### Maximum atomic spin moment and formation energy across crystals that contain manganese

The table below lists the maximum atomic spin moment and formation energy of 6 crystals that contain manganese, calculated with PBEsol in Quantum ESPRESSO. The column for the mean atomic mass requires no calculation, as it is given by the formula of each crystal.

| crystal | structure | max. spin moment of an atom (μB) | formation energy (eV/atom) | mean atomic mass (u) |
|---|---|---|---|---|
| KLiMn2O4 | Pmm2 | 3.1 | -1.70 | 27 |
| KLiMn3O6 | C2 | 3.1 | -1.75 | 28 |
| MnInO3 | P6_3/mmc | 3.0 | -1.68 | 44 |
| Mn2PCl | R-3m | 2.6 | -0.28 | 44 |
| ScMnCoMo | P4mm | 1.0 | -0.03 | 64 |
| MnGa4 | Im-3m | 1.1 | -0.21 | 67 |

Among the crystals, 3 contain oxygen. Their maximum atomic spin moment averages 3.1 μB, and that of the others averages 1.6 μB. We can see a general tendency here: where the formation energy is higher, the maximum atomic spin moment is mostly smaller. Calculations of this type leave open whether all the crystals listed can be made, and some of them have so far existed only on paper.